This page collects calculated densities of states near the Fermi level for 16 crystals that contain nitrogen. The calculations used rSCAN as implemented in VASP. Structures come from an earlier relaxation with PBE. Only the mean atomic mass is not a calculated value. It is derived from the formula.

```
crystal	DOS within 0.2 eV of the Fermi level (states/eV per atom)	mean atomic mass (u)
ZnNi3N (Pm-3m)	0.613	51.09
Ti2V2CN3 (Pmm2)	0.534	31.46
Ti2HgN2 (P4mm)	0.494	64.87
CrWN (P4/nmm)	0.450	83.28
TiNb3N4 (R-3m)	0.450	47.83
VMoN2 (P-6m2)	0.416	43.73
Ti2Ta2CN3 (Pmm2)	0.386	63.96
ZrHfNb3N5 (Imm2)	0.384	61.85
TiNbCN (R3m)	0.339	41.70
ZrNbCN (R3m)	0.325	52.54
HfNbCN (R3m)	0.325	74.35
TiWCN (P3m1)	0.316	64.43
Hf4CN3 (Pmmm)	0.274	96.00
Al3WN4 (P2/m)	0.257	40.10
Ti4C3N (R-3m)	0.195	30.19
B2AsN (R3m)	0.022	27.64
```

We see no clear link between the mean atomic mass and the density of states near the Fermi level among these crystals. The highest density of states near the Fermi level in the table belongs to ZnNi3N (0.613 states/eV per atom), the lowest to B2AsN (0.022 states/eV per atom).